The table lists the maximum atomic spin moments of 8 crystals of four elements, calculated with LAK in VASP 6.6.1. The geometries used here come from an earlier relaxation with rev-vdW-DF2. Unlike the other columns, the mean atomic mass is not calculated but taken from the formula.

\begin{tabular}{lrr}
\hline
crystal & max. spin moment of an atom (μB) & mean atomic mass (u) \\
\hline
Ti2Si3Sn2C3 (R3m) & 0.27 & 45 \\
MgTiGe2Te5 (P3m1) & 0.37 & 95 \\
Ti2VSe4S2 (P3m1) & 1.35 & 59 \\
Zr2HfVS8 (P3m1) & 1.36 & 56 \\
V3WTe6Se2 (P3m1) & 1.39 & 105 \\
Zr2HfVTe8 (P3m1) & 1.73 & 119 \\
Cr2GePbO6 (P4mm) & 2.34 & 48 \\
Mn2GePbO6 (P4mm) & 2.85 & 49 \\
\hline
\end{tabular}

Sorting by the maximum atomic spin moment gives no clear order in the mean atomic mass.